# Calculated shear modulus, Poisson's ratio, Debye temperature and lattice parameter a for crystals with the hcp structure

Below you'll find 10 crystals with the hcp structure with their shear modulus, Poisson's ratio, Debye temperature and lattice parameter a. These are calculated values. The method was MACE-MPA-0, run in MACE 0.3.16.

<table>
<tr><th>crystal</th><th>shear modulus (GPa)</th><th>Poisson's ratio</th><th>elastic Debye temperature (K)</th><th>a (Å)</th></tr>
<tr><td>Au</td><td>23</td><td>0.42</td><td>145.23</td><td>2.937</td></tr>
<tr><td>Os</td><td>296</td><td>0.22</td><td>496.28</td><td>2.757</td></tr>
<tr><td>Sn</td><td>5</td><td>0.45</td><td>90.61</td><td>3.370</td></tr>
<tr><td>Be</td><td>133</td><td>0.19</td><td>1376.35</td><td>2.250</td></tr>
<tr><td>Mg</td><td>19</td><td>0.29</td><td>381.54</td><td>3.186</td></tr>
<tr><td>Tc</td><td>87</td><td>0.36</td><td>384.29</td><td>2.788</td></tr>
<tr><td>Co</td><td>93</td><td>0.30</td><td>481.91</td><td>2.497</td></tr>
<tr><td>Cu</td><td>46</td><td>0.34</td><td>334.97</td><td>2.570</td></tr>
<tr><td>Zn</td><td>22</td><td>0.32</td><td>237.57</td><td>2.652</td></tr>
<tr><td>Ni</td><td>84</td><td>0.32</td><td>460.04</td><td>2.490</td></tr>
</table>

The lattice parameter a ranges from 2.250 Å for Be to 3.370 Å for Sn. Crystals with a larger lattice parameter a mostly have a lower Debye temperature. It is a tendency, not a strict rule. Os is one case that doesn't fit. Its lattice parameter a of 2.757 Å is larger than the 2.570 Å of Cu. Its Debye temperature of 496.28 K is higher than the 334.97 K of Cu.